For 12 crystals of four elements, the formation energy, density and volume per atom were computed with LDA in the unnamed plane-wave code, and the results appear in the table. The column of mean atomic masses derived from the formulas, not from the calculations.

```
crystal      structure  mean atomic mass (u)  formation energy (eV/atom)  density (g/cm³)  volume per atom (Å³)
CaEuTi2O6        I-42m                  38.4                     -3.5584            5.815                10.959
NaLaZr2O6         Amm2                  44.0                     -3.4695            5.402                13.535
Sc2AlInO6           R3                  32.8                     -3.2278            5.111                10.646
In2CdSiO6        P-6m2                  46.6                     -1.8048            6.334                12.220
Hf3W3C2N4         P321                  97.3                     -0.9892           15.087                10.704
Ga2In2P3F3          R3                  51.9                     -0.8868            4.366                19.741
La2Ti3AuSi4      P-4m2                  73.1                     -0.7299            6.498                18.672
SrTaNiAs2        I-4m2                  95.4                     -0.6629            8.155                19.429
TiTlCuN2         P-4m2                  68.8                     -0.4543            7.359                15.516
La2ZnGaNi8       P-6m2                  73.5                     -0.3819            8.807                13.866
Cu3Au4PdSn4       C2/m                 130.0                     -0.1768           12.387                17.424
ZrSiGe2Te8        C2/m                 107.1                     -0.1003            6.328                28.107
```

At one end of the range was Hf3W3C2N4, with a density of 15.087 g/cm³. At the other was Ga2In2P3F3, with 4.366 g/cm³. Crystals with a higher mean atomic mass mostly had a higher density as well. One exception was Ga2In2P3F3 compared with CaEuTi2O6. Its mean atomic mass was higher, at 51.9 u versus 38.4 u, but its density, at 4.366 g/cm³, was lower than the 5.815 g/cm³ of CaEuTi2O6. The lower density of Ga2In2P3F3 came entirely from how much room its atoms took up: 19.741 Å³ per atom, while CaEuTi2O6 needed only 10.959 Å³. That outweighed the heavier atoms of Ga2In2P3F3, because density is mean atomic mass divided by volume per atom. The 3 crystals that contain indium had a mean density of 5.270 g/cm³, the rest one of 8.426 g/cm³.